The entries in the table are the maximum gap near the Fermi level and distance to the site's neighbours of 18 point defects in crystals that contain silicon, computed with r2SCAN in VASP 6.6.1.

```json
[
  {"crystal": "SiO2", "crystal structure": "C2", "defect": "12.5% N", "max. gap near the Fermi level (eV)": 4.01, "mean distance to neighbours (Å)": 1.6822},
  {"crystal": "Si2SnN4", "crystal structure": "Pm", "defect": "Ga-doped, cell of 28 atoms", "max. gap near the Fermi level (eV)": 2.24, "mean distance to neighbours (Å)": 1.8766},
  {"crystal": "SiGe3O8", "crystal structure": "Pmmm", "defect": "Ga-doped, cell of 36 atoms", "max. gap near the Fermi level (eV)": 3.20, "mean distance to neighbours (Å)": 1.9218},
  {"crystal": "Hf2SiSnO8", "crystal structure": "I-4m2", "defect": "V-doped, cell of 24 atoms", "max. gap near the Fermi level (eV)": 1.14, "mean distance to neighbours (Å)": 1.9230},
  {"crystal": "SiC", "crystal structure": "P6_3mc", "defect": "Ga-doped, cell of 32 atoms", "max. gap near the Fermi level (eV)": 2.31, "mean distance to neighbours (Å)": 1.9950},
  {"crystal": "MgSiN2", "crystal structure": "Pna2_1", "defect": "12.5% Sb", "max. gap near the Fermi level (eV)": 2.25, "mean distance to neighbours (Å)": 2.0626},
  {"crystal": "Al2SiO5", "crystal structure": "Pnma", "defect": "Cd-doped, cell of 32 atoms", "max. gap near the Fermi level (eV)": 4.67, "mean distance to neighbours (Å)": 2.1668},
  {"crystal": "In2SiGeO7", "crystal structure": "Cm", "defect": "Cl-doped, cell of 33 atoms", "max. gap near the Fermi level (eV)": 2.63, "mean distance to neighbours (Å)": 2.2020},
  {"crystal": "Si5Ge", "crystal structure": "Cmc2_1", "defect": "P-doped, cell of 36 atoms", "max. gap near the Fermi level (eV)": 0.44, "mean distance to neighbours (Å)": 2.3584},
  {"crystal": "Si7Ge6C", "crystal structure": "R3", "defect": "Al-doped, cell of 28 atoms", "max. gap near the Fermi level (eV)": 0.65, "mean distance to neighbours (Å)": 2.4265},
  {"crystal": "SiGe7", "crystal structure": "Cm", "defect": "P-doped, cell of 32 atoms", "max. gap near the Fermi level (eV)": 0.35, "mean distance to neighbours (Å)": 2.4266},
  {"crystal": "Si7Sn", "crystal structure": "I-42m", "defect": "As-doped, cell of 32 atoms", "max. gap near the Fermi level (eV)": 0.34, "mean distance to neighbours (Å)": 2.4633},
  {"crystal": "MgSiAs2", "crystal structure": "I-42d", "defect": "Ge-doped, cell of 32 atoms", "max. gap near the Fermi level (eV)": 0.74, "mean distance to neighbours (Å)": 2.5309},
  {"crystal": "Si", "crystal structure": "P6_3/mmc", "defect": "In-doped, cell of 36 atoms", "max. gap near the Fermi level (eV)": 0.47, "mean distance to neighbours (Å)": 2.5343},
  {"crystal": "SiGe", "crystal structure": "Imm2", "defect": "Sn-doped, cell of 32 atoms", "max. gap near the Fermi level (eV)": 0.59, "mean distance to neighbours (Å)": 2.5370},
  {"crystal": "Si3Ge4Sn3", "crystal structure": "Cm", "defect": "P-doped, cell of 30 atoms", "max. gap near the Fermi level (eV)": 0.26, "mean distance to neighbours (Å)": 2.5596},
  {"crystal": "Si3Ge", "crystal structure": "P3m1", "defect": "Mg-doped, cell of 36 atoms", "max. gap near the Fermi level (eV)": 0.45, "mean distance to neighbours (Å)": 2.5612},
  {"crystal": "SiGe2", "crystal structure": "I-4m2", "defect": "Sn-doped, cell of 30 atoms", "max. gap near the Fermi level (eV)": 0.69, "mean distance to neighbours (Å)": 2.5843}
]
```

There is a general tendency in the table for the distance to the site's neighbours to be smaller when the maximum gap near the Fermi level is larger. An exception is found in Sn-doped SiGe2 and P-doped SiGe7, where the crystal with the larger maximum gap near the Fermi level, Sn-doped SiGe2 (0.69 eV against 0.35 eV), has the larger distance to the site's neighbours, 2.5843 Å against 2.4266 Å.